**Poisson's ratio and volume per atom: results for crystals with the fcc structure**

Here are the calculated Poisson's ratio and volume per atom of 7 crystals with the fcc structure. Method: optB86b-vdW, run in VASP.

| crystal | Poisson's ratio | volume per atom (Å³) |
|---|---|---|
| Au | 0.435 | 17.490 |
| Pt | 0.394 | 15.393 |
| Ni | 0.298 | 10.602 |
| Co | 0.296 | 10.589 |
| Ag | 0.365 | 17.092 |
| Cu | 0.340 | 11.662 |
| Ru | 0.258 | 13.617 |

Across the table, the volume per atom ranges from 10.589 Å³ for Co to 17.490 Å³ for Au. A larger volume per atom tends to go with a higher Poisson's ratio. The trend fails for Ru and Ni. Ru has the larger volume per atom of the two, 13.617 Å³ against 10.602 Å³. Still, its Poisson's ratio is lower, at 0.258 against 0.298.